We calculate the densities of states near the Fermi level of 8 crystals that contain tin with rVV10 in VASP and collect the values in the table below. The calculations start from structures already relaxed with PBEsol. The formula alone fixes the mean atomic mass, so it is not a calculated result.

<table>
<tr><th>crystal</th><th>structure</th><th>DOS within 0.2 eV of the Fermi level (states/eV per atom)</th><th>mean atomic mass (u)</th></tr>
<tr><td>Li3PtSn4</td><td>P2/m</td><td>0.40</td><td>86.3</td></tr>
<tr><td>PtSn4</td><td>Ccce</td><td>0.34</td><td>134.0</td></tr>
<tr><td>Au3PtSn4</td><td>P2/m</td><td>0.35</td><td>157.6</td></tr>
<tr><td>InAu2Pd3Sn2</td><td>Pmm2</td><td>0.33</td><td>133.2</td></tr>
<tr><td>NiAu2Pd3Sn2</td><td>Pmm2</td><td>0.48</td><td>126.2</td></tr>
<tr><td>CuAu2Pd3Sn2</td><td>Pmm2</td><td>0.37</td><td>126.8</td></tr>
<tr><td>ZnCuSn2O6</td><td>R3</td><td>0.41</td><td>46.2</td></tr>
<tr><td>VGeSn</td><td>Fdd2</td><td>0.68</td><td>80.8</td></tr>
</table>

A higher density of states near the Fermi level tends to go with a lower mean atomic mass. Au3PtSn4 and InAu2Pd3Sn2 go against this tendency: Au3PtSn4 has the higher density of states near the Fermi level (0.35 states/eV per atom against 0.33 states/eV per atom), yet its mean atomic mass is higher (157.6 u against 133.2 u).